Calculated effective electron mass, band gap and mean nearest-neighbour distance for sheets that contain selenium

This table lists the effective electron mass, band gap and mean nearest-neighbour distance of 7 sheets that contain selenium, calculated with r2SCAN in VASP 6.6.1.

```json
[
  {"crystal": "Mo3Te3SeS2", "electron mass (mₑ)": 0.594, "band gap (eV)": 1.167, "mean nearest-neighbour distance (Å)": 2.54},
  {"crystal": "Al8Te4Se3S", "electron mass (mₑ)": 0.456, "band gap (eV)": 1.873, "mean nearest-neighbour distance (Å)": 2.52},
  {"crystal": "Mo4TeSeS6", "electron mass (mₑ)": 0.479, "band gap (eV)": 1.597, "mean nearest-neighbour distance (Å)": 2.44},
  {"crystal": "W2Mo2Te4SeS3", "electron mass (mₑ)": 0.526, "band gap (eV)": 1.220, "mean nearest-neighbour distance (Å)": 2.53},
  {"crystal": "W2MoTeSe2S3", "electron mass (mₑ)": 0.444, "band gap (eV)": 1.604, "mean nearest-neighbour distance (Å)": 2.47},
  {"crystal": "Al3GaIn4Se2S6", "electron mass (mₑ)": 0.337, "band gap (eV)": 2.496, "mean nearest-neighbour distance (Å)": 2.36},
  {"crystal": "Ga8TeSe3S4", "electron mass (mₑ)": 0.344, "band gap (eV)": 2.417, "mean nearest-neighbour distance (Å)": 2.41}
]
```

- Values of the effective electron mass lie between 0.337 mₑ, for Al3GaIn4Se2S6, and 0.594 mₑ, for Mo3Te3SeS2.
- In general, a larger band gap is accompanied by a smaller effective electron mass, with some exceptions.
- One case that departs from this is Al8Te4Se3S, whose band gap of 1.873 eV exceeds the 1.604 eV of W2MoTeSe2S3, while its effective electron mass of 0.456 mₑ is larger than the 0.444 mₑ of W2MoTeSe2S3.